Calculations with PBEsol in GPAW were carried out for 10 crystals that contain selenium. The table gives the resulting density of states near the Fermi level and formation energy. The mean atomic mass listed in the table is not a result of the calculations but follows directly from the chemical formula.

```
crystal              mean atomic mass (u)  DOS within 0.2 eV of the Fermi level (states/eV per atom)  formation energy (eV/atom)
YSe (rock salt)                     83.94                                                        0.5                       -1.87
V2SeO2 (I4_1md)                     42.57                                                        0.8                       -1.46
Mg2CdSnSe4 (P4/mmm)                 74.45                                                        0.1                       -0.81
AlGaSe3 (Imma)                      66.72                                                        0.2                       -0.50
Ga2In2Te3Se (Pmm2)                 103.86                                                        0.4                       -0.28
Ni2SeS (R-3m)                       57.10                                                        0.6                       -0.26
TlAgSe2 (R-3m)                     117.55                                                        0.6                       -0.15
AuBiSe4 (P2/m)                     120.31                                                        0.2                       -0.13
CuGe3TeSe3 (P4/mmm)                 80.74                                                        0.4                       -0.12
SiH2Se (P4/mmm)                     27.27                                                        0.3                        0.19
```

The density of states near the Fermi level and the formation energy do not appear to be related in any systematic way here. At the two ends of the range in density of states near the Fermi level are Mg2CdSnSe4, with 0.1 states/eV per atom, and V2SeO2, with 0.8 states/eV per atom.